Lattice parameter a and density across crystals of space group I4/mmm that contain oxygen

For 9 crystals of space group I4/mmm that contain oxygen I calculated the lattice parameter a and density with vdW-DF, using SIESTA, and collected the results in the table below. The mean atomic mass is listed for reference. It is fixed by the composition, not computed.

| crystal | a (Å) | density (g/cm³) | mean atomic mass (u) |
|---|---|---|---|
| ZrPb2O4 | 4.2009 | 8.1 | 81.4 |
| Ba2PbO4 | 4.4732 | 6.7 | 78.0 |
| Ba2HfO4 | 4.2355 | 6.9 | 73.9 |
| Ba2SnO4 | 4.2953 | 6.1 | 65.3 |
| Ba2ZrO4 | 4.2672 | 5.7 | 61.4 |
| Ba2TiO4 | 4.0861 | 5.6 | 55.2 |
| Sr2AgO4 | 4.1780 | 5.2 | 49.6 |
| Zr2N2O | 4.0580 | 4.1 | 45.3 |
| Ca2ZrO4 | 4.1375 | 3.7 | 33.6 |

Lattice parameter a and mean atomic mass broadly move in the same direction in this set: a larger lattice parameter a tends to come with a higher mean atomic mass. Compare Ba2SnO4 with ZrPb2O4. Although Ba2SnO4 has the larger lattice parameter a, 4.2953 Å against 4.2009 Å, its mean atomic mass of 65.3 u is lower than that of ZrPb2O4, 81.4 u.

Take Ba2TiO4 4.0861 Å, Ba2ZrO4 4.2672 Å, Ba2HfO4 4.2355 Å. Only one element changes, moving down the periodic table, yet the lattice parameter a goes up at some steps and down at others. The 5 crystals that contain barium have a mean lattice parameter a of 4.2715 Å, and the rest have a mean of 4.1436 Å. Of all the entries, Zr2N2O has the smallest lattice parameter a (4.0580 Å), while Ba2PbO4 has the largest (4.4732 Å).